# Calculated formation energy, volume per atom and density of crystals of space group P2/m

The following table holds calculated formation energy, volume per atom and density for 19 crystals of space group P2/m. The calculations used PBE+D3(BJ) and were run in GPAW. The mean atomic mass requires no calculation of the crystal. It follows from the formula alone.

| crystal | formation energy (eV/atom) | volume per atom (Å³) | mean atomic mass (u) | density (g/cm³) |
|---|---|---|---|---|
| FeCoO4 | -0.975 | 10.36 | 29.8 | 4.78 |
| CaMgCd2Cl8 | -1.729 | 24.76 | 47.7 | 3.20 |
| YCuCl4 | -1.700 | 23.79 | 49.0 | 3.42 |
| Zr2TiSnS8 | -1.299 | 21.00 | 50.5 | 3.99 |
| ZrTiSn2S8 | -0.978 | 21.29 | 52.7 | 4.11 |
| ZrSn3S8 | -0.804 | 22.37 | 58.7 | 4.35 |
| Mo2Se3S | -0.766 | 19.07 | 76.8 | 6.69 |
| Sc4Te3Se3 | -1.424 | 25.74 | 80.0 | 5.16 |
| GeSnSe4 | -0.253 | 23.74 | 84.5 | 5.91 |
| HfTiTe2Se2 | -0.964 | 24.55 | 106.6 | 7.21 |
| ZrTiTe4 | -0.786 | 26.55 | 108.2 | 6.77 |
| Bi2SeS2 | -0.459 | 26.32 | 112.2 | 7.08 |
| ZrTiSn2Te8 | -0.414 | 29.33 | 116.4 | 6.59 |
| TaPt3Se8 | -0.397 | 21.01 | 116.5 | 9.21 |
| Zr2HfTiTe8 | -0.820 | 27.41 | 119.1 | 7.22 |
| Bi4TeSe2S3 | -0.367 | 27.74 | 121.8 | 7.29 |
| ZrHf2TiTe8 | -0.803 | 27.48 | 126.4 | 7.64 |
| Hf3TiTe8 | -0.785 | 27.58 | 133.7 | 8.05 |
| HfPtTe4 | -0.474 | 26.80 | 147.3 | 9.13 |

With 9.21 g/cm³, TaPt3Se8 has the highest density of all, while the density of CaMgCd2Cl8, 3.20 g/cm³, is the lowest in the table. The mean atomic mass and the density mostly rise together: crystals with a higher mean atomic mass usually show a higher density.

The tendency does not hold for Zr2TiSnS8 and FeCoO4. Although Zr2TiSnS8 has a higher mean atomic mass (50.5 u, compared with 29.8 u), its density is lower: 3.99 g/cm³ against 4.78 g/cm³. Although the atoms of Zr2TiSnS8 are heavier, it is the less dense of the two because they take up more room: 21.00 Å³ per atom against 10.36 Å³ for FeCoO4. Averaged over the 5 crystals that contain hafnium, the density is 7.85 g/cm³. Over the remaining crystals it is 5.61 g/cm³. For ZrTiSn2Te8 and TaPt3Se8, the mean atomic mass is almost the same (116.4 u and 116.5 u), while the density is 6.59 g/cm³ for the first and 9.21 g/cm³ for the second.